# Table of density, formation energy and volume per atom for crystals of space group P2/m

For 8 crystals of space group P2/m I ran rev-vdW-DF2 calculations in VASP. The table shows the resulting density, formation energy and volume per atom. The mean atomic mass column comes straight from the chemical formula, not from the calculations.

```
crystal     density (g/cm³)  mean atomic mass (u)  formation energy (eV/atom)  volume per atom (Å³)
Zr2TiMoS8             4.034                  48.6                      -1.354                 19.99
Zr2TiMoSe8            5.853                  79.8                      -1.033                 22.65
HfNbTe2Se2            7.404                 114.1                      -0.806                 25.59
ZrHfTi2Te8            6.819                 115.5                      -0.779                 28.13
Zr2TiMoTe8            6.812                 112.3                      -0.616                 27.36
HfPtTe2Se2            8.653                 131.1                      -0.592                 25.16
CrPt3Se8              8.548                 105.8                      -0.384                 20.54
NbFeTe4               7.171                 109.9                      -0.189                 25.44
```

ZrHfTi2Te8 has the largest volume per atom in the table at 28.13 Å³, and Zr2TiMoS8 has the smallest volume per atom at 19.99 Å³. In general, the volume per atom and the mean atomic mass go up together here. Where the volume per atom is larger, the mean atomic mass tends to be higher too. I'd point to Zr2TiMoTe8 and HfPtTe2Se2 as one exception. The volume per atom is 27.36 Å³ for Zr2TiMoTe8 and 25.16 Å³ for HfPtTe2Se2, while the mean atomic mass is 112.3 u for Zr2TiMoTe8 and 131.1 u for HfPtTe2Se2, so the mean atomic mass of Zr2TiMoTe8 is lower despite its larger volume per atom. In the series Zr2TiMoS8 19.99 Å³, Zr2TiMoSe8 22.65 Å³, Zr2TiMoTe8 27.36 Å³, where only one element changes down a group, the volume per atom increases each time. Taking only the 5 crystals that contain tellurium, the average volume per atom is 26.34 Å³. The remaining crystals average 21.06 Å³.